Values of surface energy and mean nearest-neighbour distance are given for 14 films with (11-20) faces. All were obtained from MACE-MPA-0 calculations performed with MACE 0.3.16.

| crystal | crystal structure | film | surface energy (J/m²) | mean nearest-neighbour distance (Å) |
|---|---|---|---|---|
| Al3Ni(11-20) | R-3m | 8.6 Å | 1.18 | 2.50 |
| Hg2AsI(11-20) | R3m | 6.7 Å | 0.04 | 2.63 |
| In5AsP4(11-20) | R3m | 4.2 Å | 0.46 | 2.52 |
| ZnMoN2(11-20) | P6_3/mmc | 5.8 Å | 1.33 | 1.94 |
| ZnCdSe2(11-20) | P3m1 | 8.4 Å | 0.22 | 2.50 |
| BaAgAs(11-20) | P6_3/mmc | 9.0 Å | 0.68 | 2.84 |
| Al5As2P3(11-20) | R3m | 7.9 Å | 0.73 | 2.36 |
| ScNb(11-20) | WC type | 6.1 Å | 1.22 | 2.84 |
| HfCdO3(11-20) | R3c | 11.0 Å | 1.09 | 2.07 |
| NbVN2(11-20) | P3m1 | 4.6 Å | 1.28 | 1.88 |
| VCoNiSi3(11-20) | R3m | 3.8 Å | 1.63 | 2.26 |
| AlP(11-20) | wurtzite | 5.8 Å | 0.78 | 2.33 |
| Al2O3(11-20) | R-3c | 9.6 Å | 1.84 | 1.84 |
| Li2Ag(11-20) | R3m | 7.4 Å | 0.56 | 2.70 |

Where the mean nearest-neighbour distance is larger, the surface energy is mostly lower. Although ScNb(11-20) has a larger mean nearest-neighbour distance than ZnCdSe2(11-20) (2.84 Å and 2.50 Å), its surface energy of 1.22 J/m² is higher than the 0.22 J/m² of ZnCdSe2(11-20).